The following values of elastic constant C11, mean nearest-neighbour distance, Young's modulus and elastic constant C44 were obtained from PBE calculations in VASP for 7 crystals of three elements.

\begin{tabular}{lrrrrr}
\hline
crystal & structure & C11 (GPa) & mean nearest-neighbour distance (Å) & Young's modulus (GPa) & C44 (GPa) \\
\hline
Na3CuI4 & P-43m & 17.11 & 2.83 & 8.20 & 3.67 \\
ZnSnO3 & R32 & 246.75 & 2.06 & 136.25 & 46.80 \\
Zr4C3N & Pm-3m & 482.81 & 2.34 & 415.73 & 163.45 \\
KNaAu2 & P4/mmm & 24.59 & 3.16 & 25.27 & 12.37 \\
NaAg3Cl4 & P-43m & 27.78 & 2.63 & 8.67 & 4.79 \\
WSiGe & I4mm & 358.74 & 2.65 & 367.10 & 163.38 \\
ZrWC2 & P-6m2 & 526.05 & 2.23 & 382.55 & 107.34 \\
\hline
\end{tabular}

The mean nearest-neighbour distance ranges from 2.06 Å for ZnSnO3 to 3.16 Å for KNaAu2. Crystals with a larger mean nearest-neighbour distance tend to have a lower elastic constant C11.

An exception is found in Zr4C3N and ZnSnO3: although the mean nearest-neighbour distance of Zr4C3N is larger (2.34 Å against 2.06 Å), its elastic constant C11 is higher than that of ZnSnO3 (482.81 GPa against 246.75 GPa). Although the mean nearest-neighbour distance of NaAg3Cl4 (2.63 Å) is close to that of WSiGe (2.65 Å), their elastic constant C11 differs clearly: 27.78 GPa against 358.74 GPa.